Calculated Poisson's ratio, basal-plane phonon-limited hole mobility at 300 K, c-axis phonon-limited electron mobility at 300 K and c-axis lattice thermal conductivity at 300 K for crystals of space group P-4m2

With PBEsol in Quantum ESPRESSO 7.5, the Poisson's ratio, basal-plane phonon-limited hole mobility at 300 K, c-axis phonon-limited electron mobility at 300 K and c-axis lattice thermal conductivity at 300 K were calculated for 7 crystals of space group P-4m2. The results are listed in the table. Mobilities combine HSE06 bands (VASP) with GGA electron–phonon couplings (Quantum ESPRESSO).

```
crystal  Poisson's ratio  basal-plane phonon-limited hole mobility at 300 K (cm²/(V s))  c-axis phonon-limited electron mobility at 300 K (cm²/(V s))  c-axis lattice thermal conductivity at 300 K (W/(m K))
YGaN2             0.3896                                                           28.9                                                         530.9                                                   11.96
Mg2TeS            0.3588                                                           54.4                                                         246.2                                                    7.09
ZnCdSe2           0.3413                                                           77.7                                                         729.4                                                    6.85
GaAlP2            0.2606                                                          137.2                                                         333.6                                                   42.17
AlInP2            0.2866                                                          184.8                                                         431.6                                                   27.55
Zn2TeS            0.3066                                                          224.1                                                         570.4                                                   10.56
AlBAs2            0.2332                                                          872.3                                                         253.0                                                   64.77
```

At the top of the range in Poisson's ratio stands YGaN2, with 0.3896. At the bottom stands AlBAs2, with 0.2332. In most cases, a higher Poisson's ratio goes with a lower basal-plane phonon-limited hole mobility at 300 K. Exceptions may occur. Zn2TeS is an exception. Its Poisson's ratio is higher than that of GaAlP2 (0.3066 against 0.2606). Yet its basal-plane phonon-limited hole mobility at 300 K, 224.1 cm²/(V s), is higher than that of GaAlP2, 137.2 cm²/(V s). A mean Poisson's ratio of 0.2601 is obtained for the 3 crystals that contain aluminium. The remaining crystals give 0.3491.